Tabulated density and mean nearest-neighbour distance for crystals that contain cadmium

Here we turn to 9 crystals that contain cadmium. Their density and mean nearest-neighbour distance, as listed in the table, come from calculations with MACE-MPA-0 performed in MACE. The mean atomic mass is not a calculated result. It follows directly from the chemical formula.

| crystal | mean atomic mass (u) | density (g/cm³) | mean nearest-neighbour distance (Å) |
|---|---|---|---|
| CdAg (CsCl type) | 110.14 | 9.435 | 2.931 |
| Cd5TeSeS3 (Imm2) | 86.48 | 4.965 | 2.629 |
| Mg2ZnCd3Te2Se4 (Cm) | 85.19 | 4.698 | 2.628 |
| CaAlCd (P-62m) | 59.82 | 4.103 | 2.973 |
| MgCdS2 (P3m1) | 50.21 | 3.376 | 2.499 |
| MgZnCd2O4 (Pmmm) | 47.31 | 6.531 | 2.282 |
| ZnCdCu2O4 (Cm) | 46.11 | 5.849 | 1.994 |
| KCdF3 (cubic perovskite) | 41.70 | 3.845 | 2.427 |
| Mg2CdO3 (Cm) | 34.84 | 4.250 | 2.024 |

Crystals with a higher mean atomic mass tend to have a larger mean nearest-neighbour distance as well. The tendency is not without exceptions. Thus Cd5TeSeS3 has a higher mean atomic mass than CaAlCd (86.48 u against 59.82 u), yet its mean nearest-neighbour distance is smaller: 2.629 Å compared with 2.973 Å. The largest mean nearest-neighbour distance in the table, 2.973 Å, belongs to CaAlCd, whereas ZnCdCu2O4 has the smallest, 1.994 Å.